I calculated the maximum gap near the Fermi level and defect formation energy of 11 oxygen interstitials with PBE in the unnamed plane-wave code, and the table below lists the results.

| crystal | crystal structure | defect | max. gap near the Fermi level (eV) | defect formation energy (eV) |
|---|---|---|---|---|
| Ti3Se2O4 | C2 | O interstitial, cell of 28 atoms | 1.085 | -2.70 |
| BaS2 | C2/c | O interstitial, cell of 25 atoms | 1.368 | -1.11 |
| Al2Os | I4/mmm | O interstitial, −1.6% biaxial strain in the (001) plane, cell of 28 atoms | 0.400 | -0.91 |
| TeSe | C2 | O interstitial, cell of 37 atoms | 0.442 | -0.51 |
| TiPtSn | half-Heusler | O interstitial, cell of 25 atoms | 0.210 | -0.45 |
| LaHf2AgO6 | Pmn2_1 | O interstitial, cell of 41 atoms | 2.747 | 1.02 |
| SrMoO4 | I4_1/a | O interstitial, cell of 25 atoms | 3.075 | 1.36 |
| NaLiTaNbO6 | R3 | O interstitial, cell of 41 atoms | 2.953 | 1.44 |
| Y2Si2O7 | C2/m | O interstitial, cell of 34 atoms | 4.252 | 1.53 |
| NaMnO2 | P2/c | O interstitial, cell of 33 atoms | 1.438 | 1.62 |
| LiNbO3 | R3c | O interstitial, cell of 41 atoms | 2.888 | 1.70 |

The defect formation energy ranges from -2.70 eV for the O interstitial in Ti3Se2O4 to 1.70 eV for the O interstitial in LiNbO3. Crystals with a higher defect formation energy mostly have a larger maximum gap near the Fermi level as well, though not without exceptions. The O interstitial in TiPtSn does not fit this: its defect formation energy is higher than that of the O interstitial in Ti3Se2O4 (-0.45 eV against -2.70 eV), yet its maximum gap near the Fermi level is smaller (0.210 eV against 1.085 eV). Another case that does not fit is the O interstitial in NaMnO2 compared with the O interstitial in SrMoO4. The defect formation energy of the O interstitial in NaMnO2 is higher (1.62 eV for the O interstitial in NaMnO2, 1.36 eV for the O interstitial in SrMoO4), while its maximum gap near the Fermi level is smaller (1.438 eV for the O interstitial in NaMnO2, 3.075 eV for the O interstitial in SrMoO4). For the 7 entries that contain oxygen, the mean defect formation energy comes to 0.85 eV, compared with -0.74 eV for all others.

The defects are neutral, and their energies are for atoms exchanged with the pure elements.